## Crystals that contain bismuth compared by maximum zone-centre phonon frequency without LO shift and density

For 12 crystals that contain bismuth, the maximum zone-centre phonon frequency without LO shift and density given here were computed with PET-OMAD-S, using UPET 0.3.1. The column of mean atomic masses is derived from the formulas and is independent of the calculations.

```
crystal	structure	mean atomic mass (u)	max. phonon at Γ, no LO shift (cm⁻¹)	density (g/cm³)
Sn5Bi3	R3m	152.6	111	8.4
GaInBi2	P3m1	150.6	165	7.2
Bi4S3	R-3m	133.2	223	8.1
Cu3Sn2Bi3	P4mm	131.9	132	10.1
GeBiAsTe4	I-4m2	123.8	130	7.0
ScAlBi2	R-3m	122.5	182	7.8
HgBiS2	P3m1	118.4	277	7.2
Li3BiTe4	I-42m	92.5	374	4.9
Ca4BiAs	I4mm	74.0	228	4.2
NaBiO2	C2/c	66.0	445	7.2
B3Bi3N8	P-6	55.1	1069	8.0
Li2NbBiO6	R-3	41.2	752	6.1
```

As a rule, though with exceptions, a crystal whose maximum zone-centre phonon frequency without LO shift is higher has a lower mean atomic mass. Not every pair follows it, however. For GaInBi2 the maximum zone-centre phonon frequency without LO shift is 165 cm⁻¹ and for GeBiAsTe4 it is 130 cm⁻¹, so GaInBi2 has the higher maximum zone-centre phonon frequency without LO shift, but its mean atomic mass of 150.6 u is higher than the 123.8 u found for GeBiAsTe4. The highest maximum zone-centre phonon frequency without LO shift in the set belongs to B3Bi3N8 (1069 cm⁻¹), and the lowest belongs to Sn5Bi3 (111 cm⁻¹).